The table lists surface energy and work function for 9 films that contain aluminium, calculated with r2SCAN in the unnamed code.

| crystal | crystal structure | film | surface energy (J/m²) | work function (eV) |
|---|---|---|---|---|
| Ti2AlN(11-20) | P6_3/mmc | 7.5 Å | 2.40 | 3.3 |
| CeAl3(111) | Cu3Au type | 9.9 Å | 1.20 | 3.4 |
| Zr2Al(101) | I4/mcm | 12.7 Å | 1.77 | 3.6 |
| LaTiAl4(11-20) | P6/mmm | 8.9 Å | 1.13 | 4.0 |
| V2AlC(10-10) | P6_3/mmc | 7.5 Å | 3.28 | 4.1 |
| Al4Cu3(100) | C2/m | 4.4 Å | 1.11 | 4.4 |
| Al2Ru(100) | Fddd | 5.9 Å | 2.56 | 4.5 |
| Al3Ni2Au3(110) | P4mm | 4.6 Å | 0.99 | 4.7 |
| YAl4N5(100) | C2/m | 4.3 Å | 3.27 | 5.1 |

For these crystals, the work function and the surface energy show no evident connection. For the surface energy, the two ends of the table are Al3Ni2Au3(110) at 0.99 J/m² and V2AlC(10-10) at 3.28 J/m².